This section treats 9 crystals that contain chlorine. The table gives their effective electron mass, volume per atom and band gap, each computed with optB88-vdW in CP2K.

```
crystal             electron mass (mₑ)  volume per atom (Å³)  band gap (eV)
TiCl4 (P2/c)                     4.752                 24.37           2.29
Cs2LiYCl6 (Fm-3m)                1.449                 28.55           4.88
AsCl5 (P2_1/c)                   1.227                 28.19           0.96
AuBiCl4 (C2/m)                   0.719                 28.93           0.94
Ba2PCl (R-3m)                    0.482                 35.78           1.41
Cs2NaAlCl6 (Fm-3m)               0.422                 26.98           3.95
CsRbICl (P4mm)                   0.379                 47.45           4.02
KInBrCl (Amm2)                   0.372                 31.68           1.67
Cs2SnBr5Cl (I4mm)                0.326                 35.10           0.92
```

As a rule, though not without exception, the crystals with the larger effective electron mass show the smaller volume per atom. Cs2LiYCl6 and Cs2NaAlCl6 depart from the trend. With an effective electron mass of 1.449 mₑ, Cs2LiYCl6 exceeds Cs2NaAlCl6 (0.422 mₑ), yet the volume per atom of Cs2LiYCl6, 28.55 Å³, is larger than that of Cs2NaAlCl6, 26.98 Å³. Consider CsRbICl and KInBrCl. Their effective electron mass nearly coincides at 0.379 mₑ and 0.372 mₑ, while the volume per atom takes the distinct values 47.45 Å³ and 31.68 Å³.